**Worked example on films with (010) faces: work function, surface energy and net spin moment per atom**

For this exercise, the work function, surface energy and net spin moment per atom of 9 films with (010) faces were calculated with PBEsol, using VASP 6.6.1, and collected in the table below.

| crystal | crystal structure | film | work function (eV) | surface energy (J/m²) | net moment per atom (μB) |
|---|---|---|---|---|---|
| MnCoSi(010) | Pnma | 5.4 Å | 4.74 | 2.72 | 1.270 |
| FeCo(010) | Imma | 7.9 Å | 4.92 | 2.70 | 2.214 |
| Fe2Ni(010) | Immm | 5.1 Å | 4.62 | 2.69 | 2.092 |
| CoNi2Pt2(010) | Imm2 | 3.6 Å | 5.08 | 2.34 | 0.879 |
| NiCu2Pt(010) | C2/m | 7.9 Å | 4.84 | 2.30 | 0.116 |
| CoCu3Ag(010) | Imm2 | 5.4 Å | 4.62 | 1.75 | 0.360 |
| Mn2GaB(010) | Pmn2_1 | 19.4 Å | 4.50 | 1.75 | 1.008 |
| CeSi(010) | Pnma | 3.8 Å | 2.83 | 1.26 | 0.500 |
| SrFeCuO3(010) | Amm2 | 7.9 Å | 3.60 | 0.72 | 0.667 |

On the whole, the net spin moment per atom was larger where the surface energy was higher. One exception was NiCu2Pt(010). Its surface energy of 2.30 J/m² was higher than the 0.72 J/m² of SrFeCuO3(010), but its net spin moment per atom of 0.116 μB was smaller than the 0.667 μB of SrFeCuO3(010). Of all entries, FeCo(010) had the largest net spin moment per atom (2.214 μB) and NiCu2Pt(010) the smallest net spin moment per atom (0.116 μB).